Using UPET with PET-OMat-S, I obtained the mean nearest-neighbour distance, density and formation energy of 12 crystals that contain cobalt, listed in the table below.

```
crystal      structure  mean nearest-neighbour distance (Å)  density (g/cm³)  formation energy (eV/atom)
CoCuPt2            R3m                                2.582            15.42                     -0.0109
Co2NiPt           C2/m                                2.519            12.62                     -0.0343
Fe3Co3Pb2C2       Pmmm                                2.107            10.97                      0.2602
Co4Rh             R-3m                                2.487             9.60                      0.0644
CoNiCu2           Cmmm                                2.480             8.99                      0.1282
TiNb3Co8          P3m1                                2.486             8.80                     -0.1919
Fe3CoNi8          Pmmm                                2.480             8.75                     -0.0798
FeCo         CsCl type                                2.461             8.30                     -0.0589
AlCo2Mo        Heusler                                2.548             7.85                     -0.1991
Lu2Co3Si5         Ibam                                2.371             7.70                     -0.7585
EuCo2Si2        I4/mmm                                2.442             6.98                     -0.6616
AlGa2Co2         P-3m1                                2.430             6.86                     -0.3215
```

There is a general tendency for the formation energy to be higher when the density is higher. For Co2NiPt and CoNiCu2, the trend is reversed: Co2NiPt has the higher density of the two (12.62 g/cm³ and 8.99 g/cm³), but the formation energy of Co2NiPt (-0.0343 eV/atom) is lower than that of CoNiCu2 (0.1282 eV/atom). The density of AlCo2Mo (7.85 g/cm³) is close to that of Lu2Co3Si5 (7.70 g/cm³), whereas the formation energy is -0.1991 eV/atom for AlCo2Mo and -0.7585 eV/atom for Lu2Co3Si5. The 3 crystals that contain iron have a mean formation energy of 0.0405 eV/atom, compared with -0.2206 eV/atom for the others. The lowest formation energy in this set is that of Lu2Co3Si5 (-0.7585 eV/atom), and the highest is that of Fe3Co3Pb2C2 (0.2602 eV/atom).